Table of elastic constant C12 and mean nearest-neighbour distance for crystals that contain aluminium

Listed are 14 crystals that contain aluminium and their elastic constant C12 and mean nearest-neighbour distance. The calculations used SevenNet-l3i5 and were carried out in SevenNet. The mean atomic mass is given for reference. It is derived from the formula, not computed.

| crystal | structure | C12 (GPa) | mean nearest-neighbour distance (Å) | mean atomic mass (u) |
|---|---|---|---|---|
| Sr5AlHg4 | P4/mmm | 22 | 3.466 | 126.74 |
| Zr3Hf3AlPb | R-3 | 80 | 2.848 | 130.42 |
| Al2BiP | R-3m | 46 | 2.677 | 73.48 |
| Al6Co | I4/mmm | 111 | 2.664 | 31.55 |
| AlCdSbSe | R3m | 33 | 2.586 | 85.03 |
| Al5Ru | I4/mcm | 90 | 2.570 | 39.33 |
| Al2GaSbAs2 | I-4m2 | 33 | 2.541 | 65.88 |
| AlCoNiCu | I-4m2 | 183 | 2.531 | 52.04 |
| AlCo2 | P-3m1 | 167 | 2.448 | 48.28 |
| Al3Cu5 | P-6m2 | 121 | 2.411 | 49.83 |
| Y4AlN5 | R-3m | 139 | 2.369 | 45.26 |
| YAlGa2N4 | P-42m | 133 | 1.994 | 38.92 |
| YAl2GaN4 | P-42m | 126 | 1.991 | 33.58 |
| TiAlO3 | R3c | 184 | 1.915 | 24.57 |

Crystals with a higher elastic constant C12 tend to have a smaller mean nearest-neighbour distance. Compare AlCoNiCu with YAl2GaN4. With 183 GPa against 126 GPa, AlCoNiCu has the higher elastic constant C12. Its mean nearest-neighbour distance, however, is larger, at 2.531 Å against 1.991 Å.